**Maximum atomic spin moment and density of states near the Fermi level for crystals of space group P-6m2**

Here we look at 12 crystals of space group P-6m2. Their maximum atomic spin moment and density of states near the Fermi level were calculated with r2SCAN, using VASP, and are collected in the table. The structures were not relaxed with the same method: that step was done earlier with PBE+D3(BJ).

| crystal | max. spin moment of an atom (μB) | DOS within 0.2 eV of the Fermi level (states/eV per atom) |
|---|---|---|
| TiWTe2S2 | 0.2 | 0.6 |
| VInTe4 | 1.9 | 0.6 |
| CrWAs2Cl2 | 1.6 | 0.6 |
| VReSe4 | 0.9 | 0.5 |
| ZrReS4 | 0.1 | 0.5 |
| TiReS4 | 0.5 | 0.5 |
| VAlTe4 | 1.3 | 0.4 |
| ScVTe4 | 1.2 | 0.4 |
| ReMoTe4 | 1.0 | 0.3 |
| VSbSe4 | 1.2 | 0.3 |
| VWSe2S2 | 1.0 | 0.3 |
| VMoS4 | 1.0 | 0.1 |

For this set, the maximum atomic spin moment and the density of states near the Fermi level appear to be unrelated. Looking down the maximum atomic spin moment column, the largest value belongs to VInTe4 (1.9 μB) and the smallest to ZrReS4 (0.1 μB).